# Calculated values of gap between filled and empty levels and defect formation energy across point defects in crystals that contain selenium

The table below lists the gap between filled and empty levels and defect formation energy of 17 point defects in crystals that contain selenium, calculated with PBE in Quantum ESPRESSO.

| crystal | crystal structure | defect | gap between filled and empty levels (eV) | defect formation energy (eV) |
|---|---|---|---|---|
| MgCd5Se3S3 | P3m1 | O interstitial, cell of 37 atoms | 0.79 | 0.0 |
| Cd5SeS4 | R3m | O interstitial, cell of 31 atoms | 0.53 | 0.1 |
| KNaLi2Se2 | P4mm | Na-on-K antisite, cell of 24 atoms | 2.09 | 0.2 |
| Zn3Se2S | P3m1 | Se-on-S antisite, cell of 24 atoms | 1.27 | 0.2 |
| In4TeSeS2 | – | Te-on-S antisite (site 1 of 2), sheet, cell of 32 atoms | 1.41 | 0.4 |
| B2SeC | R3m | Se vacancy, cell of 27 atoms | 1.49 | 0.4 |
| SnPb2SeS2 | P3m1 | Pb vacancy (next to 3 S and 3 Se), cell of 23 atoms | 0.39 | 1.2 |
| Sn4Te2SeS | P2/m | S vacancy, −1.5% biaxial strain in the (001) plane, cell of 31 atoms | 0.00 | 1.9 |
| HgCdSe2 | P3m1 | Hg vacancy, cell of 35 atoms | 0.00 | 2.2 |
| In2CdSe4 | P-42m | Cd vacancy, cell of 27 atoms | 0.43 | 2.6 |
| Cd3SeS2 | P3m1 | S vacancy (site 2 of 2), cell of 23 atoms | 1.00 | 2.7 |
| CsPt2Se3 | R-3m | Cs vacancy, cell of 23 atoms | 0.00 | 2.8 |
| Cs2Se5 | P2_12_12_1 | Cs vacancy (9-fold site), cell of 27 atoms | 0.00 | 2.9 |
| RuTeSe | Pmn2_1 | Se interstitial, cell of 25 atoms | 0.17 | 4.0 |
| TaCu3Se4 | P-43m | Cu-on-Ta antisite, cell of 32 atoms | 0.00 | 4.0 |
| MoTeSe | – | Se-on-Mo antisite, sheet, cell of 36 atoms | 0.00 | 4.2 |
| Sr2SeS | P4/nmm | Se vacancy (site 2 of 2), cell of 31 atoms | 0.00 | 4.6 |

The highest defect formation energy in the table belongs to the Se vacancy in Sr2SeS, at 4.6 eV, and the lowest to the O interstitial in MgCd5Se3S3, at 0.0 eV. Sorting the table by defect formation energy shows the gap between filled and empty levels generally decreasing, with some exceptions. The tendency does not hold for the Se vacancy in B2SeC and the O interstitial in MgCd5Se3S3. The defect formation energy is 0.4 eV for the Se vacancy in B2SeC and 0.0 eV for the O interstitial in MgCd5Se3S3, while the gap between filled and empty levels is 1.49 eV and 0.79 eV respectively, so the gap between filled and empty levels of the Se vacancy in B2SeC is larger.